## Calculated birefringence and maximum zone-centre phonon frequency without LO shift for crystals of four elements

Here are birefringence and maximum zone-centre phonon frequency without LO shift for 13 crystals of four elements. None of these are measured. They were calculated with r2SCAN in the unnamed plane-wave code.

| crystal | birefringence, extraordinary less ordinary index | max. phonon at Γ, no LO shift (cm⁻¹) |
|---|---|---|
| LiMg2GaS4 (I-42m) | 0.03 | 356.33 |
| SrLi2SnS4 (I-42m) | -0.03 | 365.28 |
| LiGaSiSe4 (I-4) | 0.05 | 428.45 |
| Al3Ga2AsP4 (R3m) | 0.00 | 473.20 |
| AlAgSiS4 (I-4) | -0.01 | 524.25 |
| CaBiAsO6 (P312) | -0.32 | 663.35 |
| SrPtTeO6 (P312) | -0.39 | 675.61 |
| Ba2TaBiO6 (R-3) | -0.02 | 775.24 |
| YAl3Ga2N6 (P3m1) | -0.06 | 843.00 |
| RbKNb2O6 (R3m) | -0.12 | 883.27 |
| LiGeBO4 (I-4) | 0.01 | 924.08 |
| LiSiBO4 (I-4) | 0.01 | 1002.73 |
| CuBC4N4 (P-43m) | 0.00 | 2314.43 |

The highest birefringence in the table belongs to LiGaSiSe4. The lowest belongs to SrPtTeO6. Birefringence does not tell us much about maximum zone-centre phonon frequency without LO shift here. There is no clear pattern. Consider the 6 crystals that contain oxygen. On average their birefringence is -0.14. The remaining crystals average 0.00.